## Computed volume per atom and density for a set of crystals that contain molybdenum

For 11 crystals that contain molybdenum, the volume per atom and density were calculated with PET-MAD-S 1.6, using UPET. The results are given in the table below. The mean atomic mass column follows from the chemical formula and does not depend on the calculations.

```
crystal              volume per atom (Å³)  mean atomic mass (u)  density (g/cm³)
Ta2W2Mo (Fmm2)                       16.7                   165             16.4
WMo (P4/mmm)                         15.9                   140             14.6
HfTaW2Mo2 (Imm2)                     17.4                   153             14.6
Hf2WMoN4 (P-6m2)                     10.6                    87             13.6
TaMo6 (Fmmm)                         16.1                   108             11.2
WMo2C3 (P-6m2)                       10.5                    69             10.9
HfMo4CN4 (Imm2)                      10.8                    63              9.7
TaMo3As4 (Cmc2_1)                    16.8                    96              9.5
Ti4Ta2WMoSi8 (Amm2)                  14.8                    66              7.4
HfMoO5 (C2/m)                        14.3                    51              5.9
Ti4MoC5 (R-3m)                       10.2                    35              5.6
```

In most cases, a higher mean atomic mass goes together with a larger volume per atom. Comparing WMo2C3 with HfMoO5 shows an exception. The mean atomic mass of WMo2C3 is higher (69 u against 51 u), while its volume per atom is smaller (10.5 Å³ against 14.3 Å³). Taking the 3 crystals that contain carbon as one group, their mean volume per atom is 10.5 Å³. The remaining crystals have a mean of 15.3 Å³.

The calculations do not establish that every crystal here can be made, and a few exist only on paper.